**Results for crystals of two elements: density of states near the Fermi level and density**

Calculated density of states near the Fermi level and density are given for 12 crystals of two elements. The calculations used PBE and were run in Quantum ESPRESSO 7.5.

```json
[
  {"crystal": "NbAs", "structure": "WC type", "DOS within 0.2 eV of the Fermi level (states/eV per atom)": 0.206, "density (g/cm³)": 7.84},
  {"crystal": "MoN", "structure": "rock salt", "DOS within 0.2 eV of the Fermi level (states/eV per atom)": 0.856, "density (g/cm³)": 8.98},
  {"crystal": "CrSe", "structure": "NiAs type", "DOS within 0.2 eV of the Fermi level (states/eV per atom)": 0.557, "density (g/cm³)": 5.74},
  {"crystal": "Ge2Sn", "structure": "P3m1", "DOS within 0.2 eV of the Fermi level (states/eV per atom)": 0.076, "density (g/cm³)": 5.23},
  {"crystal": "Hg3Sb2", "structure": "Pn-3m", "DOS within 0.2 eV of the Fermi level (states/eV per atom)": 0.490, "density (g/cm³)": 8.49},
  {"crystal": "RuMo2", "structure": "fluorite", "DOS within 0.2 eV of the Fermi level (states/eV per atom)": 1.143, "density (g/cm³)": 9.15},
  {"crystal": "AlAg", "structure": "WC type", "DOS within 0.2 eV of the Fermi level (states/eV per atom)": 0.258, "density (g/cm³)": 6.61},
  {"crystal": "AlAg", "structure": "Cmmm", "DOS within 0.2 eV of the Fermi level (states/eV per atom)": 0.283, "density (g/cm³)": 6.47},
  {"crystal": "TlCd3", "structure": "R-3m", "DOS within 0.2 eV of the Fermi level (states/eV per atom)": 0.342, "density (g/cm³)": 8.97},
  {"crystal": "MnCu3", "structure": "P4/mmm", "DOS within 0.2 eV of the Fermi level (states/eV per atom)": 0.518, "density (g/cm³)": 8.15},
  {"crystal": "SiSn", "structure": "P-3m1", "DOS within 0.2 eV of the Fermi level (states/eV per atom)": 0.305, "density (g/cm³)": 4.39},
  {"crystal": "Cu5Pt3", "structure": "P2/m", "DOS within 0.2 eV of the Fermi level (states/eV per atom)": 0.560, "density (g/cm³)": 13.98}
]
```

There is a tendency for the density to be higher in crystals whose density of states near the Fermi level is higher, with some exceptions. The tendency does not hold for CrSe compared with NbAs. With a higher density of states near the Fermi level (0.557 states/eV per atom, against 0.206 states/eV per atom for NbAs), CrSe has a lower density, 5.74 g/cm³ against 7.84 g/cm³. A further exception is MnCu3. Its density of states near the Fermi level is higher than that of TlCd3 (0.518 states/eV per atom against 0.342 states/eV per atom), yet its density is lower (8.15 g/cm³ against 8.97 g/cm³).